**Density and volume per atom for a set of crystals that contain gold**

Calculations with r2SCAN+rVV10 in VASP gave the density and volume per atom of 11 crystals that contain gold, which are listed in the table. Mean atomic masses were taken from the formulas, not from the calculations.

```
crystal     structure  mean atomic mass (u)  density (g/cm³)  volume per atom (Å³)
RbAu        CsCl type                141.22             7.11                32.981
Rb3AuO          Pm-3m                 93.87             4.78                32.626
Au2Ge2Te5       P-3m1                130.80             8.59                25.274
AlAuTe2         P-3m1                119.79             8.20                24.261
In3Au4Sn         Pmm2                156.38            12.37                20.990
YAu2           I4/mmm                160.95            12.96                20.622
InAu           P4/mmm                155.89            12.80                20.226
ScAuIN            R3m                 95.71             8.35                19.026
Au3Pd      Cu3Au type                174.33            17.36                16.673
AuPd           P4/mmm                151.69            15.73                16.018
Ni2AuSn       Heusler                108.27            12.58                14.286
```

At the two ends of the range of density stood Au3Pd with 17.36 g/cm³ and Rb3AuO with 4.78 g/cm³. Where the volume per atom was larger, the density was mostly lower. In3Au4Sn and ScAuIN did not fit this. The volume per atom of In3Au4Sn was larger (20.990 Å³ against 19.026 Å³), but its density, 12.37 g/cm³, was higher than the 8.35 g/cm³ of ScAuIN. In3Au4Sn is the denser of the two although it has the larger volume per atom. The reason is that its atoms are heavier on average, with a mean atomic mass of 156.38 u against 95.71 u for ScAuIN.